# A survey of net spin moment per atom and band gap in crystals of space group I4/mmm

Using the unnamed code with r2SCAN, the net spin moment per atom and band gap were calculated for 6 crystals of space group I4/mmm, and the results are gathered in the table. Before these calculations, all structures were relaxed with PBEsol. Only the mean atomic mass is not computed here. It is fixed by the formula of each crystal.

```
crystal	net moment per atom (μB)	mean atomic mass (u)	band gap (eV)
FeNi3	1.257	58.0	0.000
BaMn2P2	0.673	61.8	0.000
BaMn2Sb2	0.000	98.1	0.282
Fe12PdPt3	2.265	85.1	0.000
BaMn2Bi2	0.000	133.0	0.306
BaMn2As2	0.000	79.4	0.305
```

The band gap and the net spin moment per atom tend to run counter to each other, with a larger band gap generally accompanied by a smaller net spin moment per atom.